### A table of crystals of space group I-4m2 and their density, mean nearest-neighbour distance and elastic constant C33

Below are calculated density, mean nearest-neighbour distance and elastic constant C33 for 14 crystals of space group I-4m2. The calculations used PET-OMAD-S and ran in UPET 0.3.1.

```json
[
  {"crystal": "Mg2ZnTe3", "density (g/cm³)": 4.37, "mean nearest-neighbour distance (Å)": 2.72, "C33 (GPa)": 52.4},
  {"crystal": "ZnCd2Te3", "density (g/cm³)": 5.80, "mean nearest-neighbour distance (Å)": 2.73, "C33 (GPa)": 56.5},
  {"crystal": "Cd5TeSe4", "density (g/cm³)": 5.70, "mean nearest-neighbour distance (Å)": 2.66, "C33 (GPa)": 58.7},
  {"crystal": "BaMgGa3", "density (g/cm³)": 5.34, "mean nearest-neighbour distance (Å)": 2.81, "C33 (GPa)": 69.8},
  {"crystal": "Zn2CdSe3", "density (g/cm³)": 5.50, "mean nearest-neighbour distance (Å)": 2.48, "C33 (GPa)": 78.9},
  {"crystal": "Ga3BiAs2", "density (g/cm³)": 6.17, "mean nearest-neighbour distance (Å)": 2.52, "C33 (GPa)": 81.1},
  {"crystal": "In3As2N", "density (g/cm³)": 6.03, "mean nearest-neighbour distance (Å)": 2.43, "C33 (GPa)": 88.5},
  {"crystal": "Ga3BiP2", "density (g/cm³)": 5.67, "mean nearest-neighbour distance (Å)": 2.44, "C33 (GPa)": 91.4},
  {"crystal": "Zn4BeS5", "density (g/cm³)": 3.94, "mean nearest-neighbour distance (Å)": 2.26, "C33 (GPa)": 115.3},
  {"crystal": "Au4NCl", "density (g/cm³)": 13.10, "mean nearest-neighbour distance (Å)": 2.19, "C33 (GPa)": 130.7},
  {"crystal": "Zn2CdO3", "density (g/cm³)": 6.15, "mean nearest-neighbour distance (Å)": 2.01, "C33 (GPa)": 152.7},
  {"crystal": "Ga3BiN2", "density (g/cm³)": 7.35, "mean nearest-neighbour distance (Å)": 2.15, "C33 (GPa)": 162.7},
  {"crystal": "ScAl2N3", "density (g/cm³)": 3.35, "mean nearest-neighbour distance (Å)": 1.94, "C33 (GPa)": 229.9},
  {"crystal": "YSc2InN4", "density (g/cm³)": 5.88, "mean nearest-neighbour distance (Å)": 2.23, "C33 (GPa)": 330.4}
]
```

YSc2InN4 has the highest elastic constant C33 in the table, at 330.4 GPa. Mg2ZnTe3 has the lowest, at 52.4 GPa. As a rule, the mean nearest-neighbour distance goes down as the elastic constant C33 goes up. It is a tendency, not a law.

YSc2InN4 and Zn2CdO3 go against the trend. The elastic constant C33 is 330.4 GPa for YSc2InN4 and 152.7 GPa for Zn2CdO3. But the mean nearest-neighbour distance is 2.23 Å for YSc2InN4 and 2.01 Å for Zn2CdO3, so it is larger for YSc2InN4. The elastic constant C33 drops steadily in the series Ga3BiN2 162.7 GPa, Ga3BiP2 91.4 GPa, Ga3BiAs2 81.1 GPa. Each step replaces one element with the next one down the same group. Group the crystals by whether they contain nitrogen. The 5 that do have a mean elastic constant C33 of 188.4 GPa. The others have 84.1 GPa.